**Calculated minimum direct gaps of crystals that contain hafnium**

We calculated the minimum direct gaps of 10 crystals that contain hafnium. The method was HSE06@PBE, and the program was GPAW. The results are in the table. Before these calculations, the structures were relaxed with PBEsol. The mean atomic mass came from the formula alone, not from the calculations.

```
crystal     structure  minimum direct gap (eV)  mean atomic mass (u)
BaHf2PbO6        Amm2                     5.14                  79.8
HfSn3S8          R-3m                     1.60                  65.9
Zr3HfS8         P-43m                     2.09                  59.1
SrHfO3           Amm2                     5.89                  62.8
Hf2N2O         Cmc2_1                     4.53                  80.2
ZrHfGe2O6      P4/mmm                     2.81                  51.1
Ba2ZrHfO6       Fm-3m                     5.20                  64.0
BaHfGa2O6       I-42m                     4.30                  55.1
HfSiSn2O8        Cmmm                     4.07                  47.7
Sr3Zr2HfO9       Cmmm                     5.67                  51.2
```

Knowing the mean atomic mass did not help to predict the minimum direct gap here. The two were not clearly related.